### Films that contain sodium: ionisation energy, mean nearest-neighbour distance and band gap

The 11 films that contain sodium in the table below were treated with PBEsol in VASP, and their calculated ionisation energy, mean nearest-neighbour distance and band gap are listed.

```json
[
  {"crystal": "Na2SO4(001)", "crystal structure": "Fddd", "film": "9.3 Å", "ionisation energy (eV)": 6.98, "mean nearest-neighbour distance (Å)": 1.73, "band gap (eV)": 4.84},
  {"crystal": "NaMoO3F(010)", "crystal structure": "P2_1/m", "film": "3.7 Å", "ionisation energy (eV)": 8.07, "mean nearest-neighbour distance (Å)": 1.87, "band gap (eV)": 3.83},
  {"crystal": "NaTaO3(001)", "crystal structure": "Pnma", "film": "10.9 Å", "ionisation energy (eV)": 6.35, "mean nearest-neighbour distance (Å)": 1.99, "band gap (eV)": 2.92},
  {"crystal": "NaSc2AgO4(010)", "crystal structure": "C2/m", "film": "8.0 Å", "ionisation energy (eV)": 4.79, "mean nearest-neighbour distance (Å)": 2.06, "band gap (eV)": 2.62},
  {"crystal": "NaAgO(110)", "crystal structure": "I4/mmm", "film": "6.6 Å", "ionisation energy (eV)": 3.98, "mean nearest-neighbour distance (Å)": 2.13, "band gap (eV)": 1.55},
  {"crystal": "Na2O(111)", "crystal structure": "antifluorite", "film": "19.2 Å", "ionisation energy (eV)": 3.10, "mean nearest-neighbour distance (Å)": 2.39, "band gap (eV)": 1.69},
  {"crystal": "NaInS2(11-20)", "crystal structure": "R-3m", "film": "7.6 Å", "ionisation energy (eV)": 5.69, "mean nearest-neighbour distance (Å)": 2.56, "band gap (eV)": 2.28},
  {"crystal": "Na4HgP2(11-20)", "crystal structure": "R-3m", "film": "5.0 Å", "ionisation energy (eV)": 3.00, "mean nearest-neighbour distance (Å)": 2.61, "band gap (eV)": 0.80},
  {"crystal": "Na2CdCl4(010)", "crystal structure": "Pbam", "film": "17.7 Å", "ionisation energy (eV)": 7.14, "mean nearest-neighbour distance (Å)": 2.64, "band gap (eV)": 3.78},
  {"crystal": "Na2Ag5Br7(110)", "crystal structure": "–", "film": "14 Å, Na at the surface", "ionisation energy (eV)": 4.45, "mean nearest-neighbour distance (Å)": 2.81, "band gap (eV)": 1.19},
  {"crystal": "NaMgAs(001)", "crystal structure": "P4/nmm", "film": "14.2 Å", "ionisation energy (eV)": 3.01, "mean nearest-neighbour distance (Å)": 2.82, "band gap (eV)": 1.04}
]
```

At 4.84 eV, the band gap of Na2SO4(001) is the largest in the set. The smallest value, 0.80 eV, belongs to Na4HgP2(11-20). A larger band gap is, on the whole, accompanied by a higher ionisation energy. The comparison of Na2O(111) with Na2Ag5Br7(110) runs counter to this trend. Although Na2O(111) has the larger band gap of the two (1.69 eV against 1.19 eV), its ionisation energy is lower (3.10 eV against 4.45 eV).